## Density, formation energy and volume per atom for a set of crystals that contain silicon

Calculations with PBE in VASP give the density, formation energy and volume per atom of the 13 crystals that contain silicon listed here.

| crystal | structure | density (g/cm³) | formation energy (eV/atom) | volume per atom (Å³) |
|---|---|---|---|---|
| Mg3ZnSi2O8 | R-3m | 3.924 | -2.5604 | 9.746 |
| TaSi7C8 | R3m | 4.467 | -0.1558 | 11.005 |
| Ni2SiGe | P2_1/m | 6.969 | -0.4011 | 12.992 |
| CaAl2Si2O8 | P-3c1 | 2.686 | -3.0085 | 13.228 |
| Co4IrSi10 | I4/mmm | 5.883 | -0.4689 | 13.337 |
| NiPdSi2 | P2_1/m | 6.713 | -0.5004 | 13.685 |
| TiMoSi4 | F222 | 5.111 | -0.5040 | 13.870 |
| Pt3WSi4 | Pm | 11.964 | -0.4974 | 15.292 |
| Si3SnC2 | Cm | 3.866 | 0.5474 | 16.250 |
| Si5C | Imm2 | 2.552 | 0.1258 | 16.529 |
| CePt2Si2 | P4/nmm | 10.931 | -1.0910 | 17.817 |
| Hf6TaSi7 | C2/m | 9.114 | -0.4914 | 18.852 |
| HfSi3O8 | P-4 | 2.864 | -2.9175 | 18.882 |

Of the crystals in the table, HfSi3O8 has the largest volume per atom at 18.882 Å³, and Mg3ZnSi2O8 has the smallest, at 9.746 Å³. There is no obvious connection here between the density and the volume per atom. The density of a crystal follows from two numbers: the mean atomic mass and the volume per atom. Dividing the first, in u, by the second, in Å³, and multiplying by 1.6605 gives g/cm³. A similar density does not guarantee a similar volume per atom. Mg3ZnSi2O8 (3.924 g/cm³) and Si3SnC2 (3.866 g/cm³) are close in density, yet their volume per atom is 9.746 Å³ and 16.250 Å³. PBE usually gives volumes slightly larger than measured, and so densities slightly too low.